## Calculated volumes per atom for crystals that contain molybdenum

Here are 9 crystals that contain molybdenum with their volumes per atom. The values come from rVV10 calculations run in the unnamed code. The mean atomic mass isn't a calculated result. It follows directly from the formula.

```
crystal,volume per atom (Å³),mean atomic mass (u)
WMo3Se8 (P-6m2),21.35,91.95
MoTe2 (Pa-3),26.67,117.05
WMo3S8 (Imm2),18.56,60.68
Re2Mo2Te7Se (Pm),26.02,128.04
WMo3Te8 (Imm2),26.60,124.37
WMo3Te6Se2 (Imm2),25.39,116.27
WMo3Se8 (Imm2),21.35,91.95
MoSn4S10 (P-3m1),22.56,59.43
MoSnTe4 (P3m1),29.92,120.84
```

Crystals with a larger volume per atom mostly have a higher mean atomic mass as well, though not in every case. MoTe2 doesn't fit that tendency. Its volume per atom is larger than that of Re2Mo2Te7Se (26.67 Å³ against 26.02 Å³), yet its mean atomic mass is lower (117.05 u against 128.04 u). The largest volume per atom here belongs to MoSnTe4, at 29.92 Å³. The smallest volume per atom belongs to WMo3S8, at 18.56 Å³. The 5 crystals that contain tellurium have a mean volume per atom of 26.92 Å³. The rest come to 20.95 Å³. Look at WMo3S8 18.56 Å³, WMo3Se8 (Imm2) 21.35 Å³, WMo3Te8 26.60 Å³: one element changes down a group, and the volume per atom increases every time.